We now look at 12 crystals that contain strontium. Their mean nearest-neighbour distance and density, as given below, come from PBEsol calculations carried out in VASP. The mean atomic mass is simply worked out from the formula, so it is not a result of the calculations.

```
crystal        structure  mean nearest-neighbour distance (Å)  mean atomic mass (u)  density (g/cm³)
BaSrNiAsO6        P4/nmm                                 2.05                  45.5              6.5
SrCu4PbO4          I-4m2                                 1.95                  61.3              7.0
SrV2As2            P-3m1                                 2.58                  67.9              5.6
Sr4SeO3            Pm-3m                                 2.75                  59.7              4.7
Sr2RuO4           I4/mmm                                 2.10                  48.6              6.0
BaSrSi2N4         Cmc2_1                                 1.97                  42.1              4.8
Sr5Se4O           I4/mmm                                 2.86                  77.0              4.6
SrCaNbGaO6           I-4                                 2.08                  38.6              5.4
BaSrHf2Au4Bi4        R3m                                 2.89                 183.8             10.9
SrW6O18           P6/mmm                                 1.94                  59.1              6.8
SrHf2SnO6           Pmm2                                 2.11                  65.9              7.9
SrLiSn          P6_3/mmc                                 3.08                  71.1              4.3
```

Crystals with a larger mean nearest-neighbour distance mostly have a higher mean atomic mass as well, although this is a tendency rather than a strict rule. Not every pair follows this. Although SrCaNbGaO6 has a larger mean nearest-neighbour distance than SrW6O18 (2.08 Å against 1.94 Å), its mean atomic mass is lower (38.6 u against 59.1 u). Sr2RuO4 and SrCu4PbO4 form a further exception. The mean nearest-neighbour distance of Sr2RuO4 is larger (2.10 Å against 1.95 Å for SrCu4PbO4), while the mean atomic mass of Sr2RuO4 is lower, with 48.6 u against 61.3 u. Although Sr5Se4O and BaSrHf2Au4Bi4 share nearly the same mean nearest-neighbour distance, 2.86 Å and 2.89 Å, they differ clearly in mean atomic mass, which is 77.0 u for Sr5Se4O and 183.8 u for BaSrHf2Au4Bi4. Among these crystals, SrLiSn has the largest mean nearest-neighbour distance, at 3.08 Å, and SrW6O18 the smallest mean nearest-neighbour distance, at 1.94 Å.